## Young's modulus and elastic constant C11 in crystals that contain zirconium

Here we compare Young's modulus and elastic constant C11 for 10 crystals that contain zirconium. The values come from calculations with MACE-MPA-0, run in MACE.

```
crystal        structure  Young's modulus (GPa)  C11 (GPa)
Zr4HfO10            I4/m                    229     458.85
ZrTi4N5             R-3m                    375     442.70
Sr2ZrHfO6           P4mm                    160     300.78
La4ZrHf2O12          R-3                    183     287.49
Zr7Pb2O16            R-3                    188     269.91
ZrMo2        cubic Laves                    166     228.24
YZr2Hf              P3m1                    101     141.35
ZrZn4Sb2P2        P4/mmm                     67      99.27
CaZrSb2             R-3m                     78      90.84
ZrZn4Bi2P2        P4/mmm                     56      85.96
```

As a rule, a higher Young's modulus goes with a higher elastic constant C11. Some crystals may not follow it. One exception is Zr7Pb2O16 compared with Sr2ZrHfO6. The Young's modulus of Zr7Pb2O16 is higher (188 GPa against 160 GPa). Its elastic constant C11, 269.91 GPa, is still lower than the 300.78 GPa of Sr2ZrHfO6. ZrTi4N5 has the highest Young's modulus in the table, at 375 GPa. ZrZn4Bi2P2 has the lowest Young's modulus, at 56 GPa.